# Table of mean nearest-neighbour distance and surface energy for films that contain carbon

Here we look at 9 films that contain carbon. The table shows their mean nearest-neighbour distance and surface energy. We calculated these values with PET-OMat-S, using UPET.

```
crystal         crystal structure    film  mean nearest-neighbour distance (Å)  surface energy (J/m²)
Al2TeC(11-20)                 R3m   7.2 Å                                2.100                  0.424
Si3Ge4C(11-20)                R3m   5.6 Å                                2.228                  0.592
GeC(001)                rock salt  15.2 Å                                2.148                  0.706
ZrHf4C2N3(010)               Imm2   6.9 Å                                2.250                  1.372
Ta2CN(110)                 Cmc2_1   8.2 Å                                2.146                  2.604
ScVC2(10-10)                 R-3m   4.4 Å                                1.902                  2.664
HfWC(11-20)                  P3m1   6.2 Å                                2.098                  2.791
V2C(10-10)              CdI2 type   7.5 Å                                1.991                  3.151
HfTiC2(10-10)                R-3m   4.6 Å                                2.085                  3.693
```

The mean nearest-neighbour distance and the surface energy tend to move in opposite directions. Where the mean nearest-neighbour distance is larger, the surface energy is usually lower. A few crystals may not follow this. Here is one exception. The mean nearest-neighbour distance of ZrHf4C2N3(010) is 2.250 Å, and that of Al2TeC(11-20) is 2.100 Å. So ZrHf4C2N3(010) has the larger mean nearest-neighbour distance. But the surface energy of ZrHf4C2N3(010) is higher: 1.372 J/m², compared with 0.424 J/m² for Al2TeC(11-20). Compare GeC(001) and Ta2CN(110). Their mean nearest-neighbour distance is almost the same, 2.148 Å and 2.146 Å. Their surface energy is clearly different, 0.706 J/m² and 2.604 J/m². The mean nearest-neighbour distance is largest for ZrHf4C2N3(010). Its value is 2.250 Å. The mean nearest-neighbour distance is smallest for ScVC2(10-10). Its value is 1.902 Å.